### Results for crystals that contain zinc (band gaps)

For this table I ran the unnamed code with HSE06 on 9 crystals that contain zinc and took their band gaps from the output. The crystal structures I started from were relaxed with PBE. The mean atomic mass is not something I calculated. It follows directly from the formula.

\begin{tabular}{lrr}
\hline
crystal & band gap (eV) & mean atomic mass (u) \\
\hline
Ca2Zn3Te3Se2 (R3m) & 1.37 & 82 \\
ZnHg2Te3 (C2) & 1.26 & 142 \\
Mg2ZnGeO4 (R3m) & 2.64 & 31 \\
MgZn6O7 (C2/m) & 2.81 & 38 \\
ZnCuF4 (I4/mcm) & 5.02 & 34 \\
Zn6Te3SeS2 (P31m) & 1.28 & 77 \\
ZnTe (P6\_222) & 1.17 & 96 \\
ZnHgSe2 (R3m) & 0.64 & 106 \\
Zn3TeS2 (P3m1) & 1.17 & 65 \\
\hline
\end{tabular}

Where the band gap is larger, the mean atomic mass is mostly lower. Ca2Zn3Te3Se2 and Zn3TeS2 don't fit the trend. Although Ca2Zn3Te3Se2 has the larger band gap (1.37 eV versus 1.17 eV), its mean atomic mass is higher: 82 u against 65 u. Although ZnHg2Te3 and Zn6Te3SeS2 are about level in band gap, at 1.26 eV and 1.28 eV, they are well apart in mean atomic mass, at 142 u and 77 u. If I take only the 5 crystals that contain tellurium, the band gap averages 1.25 eV. The others average 2.78 eV. I get the largest band gap for ZnCuF4 (5.02 eV) and the smallest band gap for ZnHgSe2 (0.64 eV).